**Table of density, Debye temperature, shear modulus and elastic constant C11 for crystals that contain selenium**

The table lists the density, Debye temperature, shear modulus and elastic constant C11 of 12 crystals that contain selenium, calculated with Stillinger-Weber in LAMMPS.

<table>
<tr><th>crystal</th><th>structure</th><th>density (g/cm³)</th><th>elastic Debye temperature (K)</th><th>shear modulus (GPa)</th><th>C11 (GPa)</th></tr>
<tr><td>Cd3SeS2</td><td>P3m1</td><td>5.2</td><td>301.89</td><td>38</td><td>111</td></tr>
<tr><td>ZnSe</td><td>R3m</td><td>5.3</td><td>266.41</td><td>27</td><td>100</td></tr>
<tr><td>Cd8Te4SeS3</td><td>P3m1</td><td>5.6</td><td>230.43</td><td>26</td><td>81</td></tr>
<tr><td>CdSe</td><td>zinc blende</td><td>5.7</td><td>255.11</td><td>31</td><td>88</td></tr>
<tr><td>Cd4HgSe2S3</td><td>R3m</td><td>5.8</td><td>269.27</td><td>34</td><td>106</td></tr>
<tr><td>Cd6TeSe5</td><td>P3m1</td><td>5.8</td><td>238.73</td><td>28</td><td>88</td></tr>
<tr><td>ZnCd4Te4Se</td><td>R3m</td><td>5.8</td><td>203.18</td><td>22</td><td>81</td></tr>
<tr><td>Cd2TeSe</td><td>P3m1</td><td>5.8</td><td>216.33</td><td>24</td><td>81</td></tr>
<tr><td>Cd3Hg2SeS4</td><td>I-4m2</td><td>6.2</td><td>256.70</td><td>32</td><td>106</td></tr>
<tr><td>Cd2HgTe2Se</td><td>I-4m2</td><td>6.6</td><td>184.76</td><td>20</td><td>75</td></tr>
<tr><td>ZnHgSe2</td><td>P6_3mc</td><td>7.0</td><td>204.52</td><td>22</td><td>100</td></tr>
<tr><td>Hg4TeSe3</td><td>P-43m</td><td>8.2</td><td>157.50</td><td>17</td><td>66</td></tr>
</table>

- Of the crystals listed, Cd3SeS2 has the highest Debye temperature, 301.89 K, and Hg4TeSe3 has the lowest, 157.50 K.
- Sorted by Debye temperature, the crystals fall roughly into the same order by shear modulus. A higher Debye temperature usually comes with a higher shear modulus.
- ZnSe and CdSe run against this tendency. Although the Debye temperature of ZnSe is higher, 266.41 K as against 255.11 K, its shear modulus (27 GPa) is lower than that of CdSe (31 GPa).
- Of the crystals in the table, 6 contain tellurium. Their mean Debye temperature is 205.16 K, against 258.98 K for the remaining crystals.